Listed below are 8 crystals that contain titanium together with their density and transverse speed of sound. Each value is the result of a SevenNet-0 calculation performed in SevenNet 0.13.0.

| crystal | density (g/cm³) | transverse speed of sound (km/s) |
|---|---|---|
| TiC (rock salt) | 4.881 | 5.7 |
| Mg2TiSiO6 (R-3) | 3.727 | 4.5 |
| TiTaNbN3 (Amm2) | 9.389 | 3.9 |
| HfTiN2 (Pmmn) | 9.843 | 3.4 |
| HfTiTaRuO8 (P-1) | 7.540 | 3.1 |
| Ti4Ga2Fe5Co (Amm2) | 7.031 | 2.6 |
| HfTiPb2O6 (Fm-3m) | 9.127 | 2.5 |
| TiSn3Te8 (R-3m) | 5.873 | 0.7 |

For the crystals listed, the density gives no reliable indication of the transverse speed of sound. The highest transverse speed of sound in the table belongs to TiC (5.7 km/s), the lowest to TiSn3Te8 (0.7 km/s).